We calculated effective hole mass, lattice parameter a and band gap for 8 crystals with the zinc-blende structure with rSCAN, using VASP, and put the results in the table below. The mean atomic mass follows directly from the chemical formula, so no calculation was needed for it.

```
crystal	mean atomic mass (u)	hole mass (mₑ)	a (Å)	band gap (eV)
InP	73	0.2	5.90	1.02
BeSe	44	0.4	5.16	3.09
ZnO	41	0.5	4.56	1.14
AlP	29	0.4	5.47	1.91
SiSn	73	0.1	6.03	0.75
SiC	20	0.5	4.35	1.74
ZnSe	72	0.3	5.66	1.84
ZnS	49	0.4	5.38	2.70
```

Here's a series where only one element changes down the group: ZnO 0.5 mₑ, ZnS 0.4 mₑ, ZnSe 0.3 mₑ. Effective hole mass goes down at each step. Crystals with a larger effective hole mass mostly have a smaller lattice parameter a.